Below are 13 crystals of two elements. Their density and volume per atom come from calculations with PBE, run in the unnamed code. Unlike the other columns, the mean atomic mass was not computed. It is simply read off from the formula.

```
crystal     structure  mean atomic mass (u)  density (g/cm³)  volume per atom (Å³)
LiO         CsCl type                 11.47             2.46                  7.74
SiN              Pmna                 21.05             3.01                 11.60
BeH2            Im-3m                  3.68             0.48                 12.77
Ru2C5           P-3m1                 37.46             4.81                 12.93
Ru3B2          P4/mmm                 64.97             8.11                 13.30
TaSi        NiAs type                104.52            10.83                 16.03
Al5H             P4mm                 22.65             2.20                 17.11
MgCr        CsCl type                 38.15             3.45                 18.36
WSb         CsCl type                152.80            13.75                 18.46
WPb         rock salt                195.52            14.22                 22.83
TaIn2        fluorite                136.86             8.93                 25.46
CaBr          WC type                 59.99             3.40                 29.26
In2S     antifluorite                 87.23             4.67                 31.03
```

For most crystals here, the mean atomic mass and the volume per atom change in the same direction. A higher mean atomic mass usually comes with a larger volume per atom. The tendency does not hold everywhere. Take TaSi and CaBr. The mean atomic mass of TaSi is 104.52 u and that of CaBr is 59.99 u, so TaSi has the higher mean atomic mass. Even so, the volume per atom of TaSi is smaller than that of CaBr, 16.03 Å³ compared with 29.26 Å³. The volume per atom is largest for In2S (31.03 Å³) and smallest for LiO (7.74 Å³). Volumes calculated with PBE are usually slightly larger than measured ones, which makes the densities slightly too low.